### Volume per atom, band gap, bulk modulus and density of crystals of space group P-43m

Calculations with PBEsol in the unnamed code gave volume per atom, band gap, bulk modulus and density for 10 crystals of space group P-43m, as tabulated below.

\begin{tabular}{lrrrr}
\hline
crystal & volume per atom (Å³) & band gap (eV) & bulk modulus (GPa) & density (g/cm³) \\
\hline
Na3VTe4 & 52.8 & 1.0 & 6 & 2.48 \\
Zn3CdSe4 & 23.7 & 1.0 & 61 & 5.47 \\
MgBe7C4 & 7.5 & 0.9 & 183 & 2.50 \\
Ti4Pt4SiGe3 & 17.1 & 0.9 & 170 & 9.85 \\
Hg4TeSe3 & 30.2 & 0.0 & 49 & 8.01 \\
AlGa7Pt4 & 17.2 & 0.0 & 136 & 10.40 \\
GeSn4C3 & 18.7 & 0.0 & 101 & 6.48 \\
Mg3Pd3As4 & 20.8 & 0.0 & 80 & 5.51 \\
MgZn7Si4 & 16.9 & 0.0 & 78 & 4.86 \\
Ge3Sn5 & 30.2 & 0.0 & 49 & 5.58 \\
\hline
\end{tabular}

The largest volume per atom in the table belongs to Na3VTe4 at 52.8 Å³, the smallest to MgBe7C4 at 7.5 Å³. Bulk modulus generally runs against volume per atom: crystals whose volume per atom is larger mostly have a lower bulk modulus.

AlGa7Pt4 and MgZn7Si4 run against this tendency. AlGa7Pt4 has the larger volume per atom, 17.2 Å³ against 16.9 Å³, yet its bulk modulus is higher: 136 GPa against 78 GPa. Averaged over the 3 crystals that contain magnesium, volume per atom is 15.1 Å³. Over the other crystals it is 27.1 Å³.